## Table of mean nearest-neighbour distance, maximum zone-centre phonon frequency without LO shift and refractive index for crystals of three elements

Calculated quantities: mean nearest-neighbour distance, maximum zone-centre phonon frequency without LO shift and refractive index. Set: 6 crystals of three elements. Method: PBE+D3(BJ). Program: VASP. The mean atomic mass follows from the chemical formula and is therefore not an output of the calculations.

```
crystal         structure  mean nearest-neighbour distance (Å)  mean atomic mass (u)  max. phonon at Γ, no LO shift (cm⁻¹)  long-wavelength refractive index
SbOF               P2_1/c                                 2.07                 52.25                                   572                              2.11
YScO3                P3m1                                 2.16                 36.37                                   552                              2.18
AlInS3                 Cm                                 2.39                 47.60                                   426                              2.60
WSeS                P-3m1                                 2.45                 98.29                                   421                              3.52
RbZnF3   cubic perovskite                                 2.25                 41.57                                   364                              1.58
HfSeS                P3m1                                 2.58                 96.51                                   304                              3.32
```

The largest value of refractive index is found for WSeS, the smallest for RbZnF3. The two values are 3.52 and 1.58. The data show a tendency for a larger mean nearest-neighbour distance to go with a higher refractive index.

Compare RbZnF3 (mean nearest-neighbour distance 2.25 Å, refractive index 1.58) with SbOF (mean nearest-neighbour distance 2.07 Å, refractive index 2.11). Here the crystal with the larger mean nearest-neighbour distance has the lower refractive index. The 3 crystals that contain sulfur have a mean refractive index of 3.15. The others have a mean of 1.96.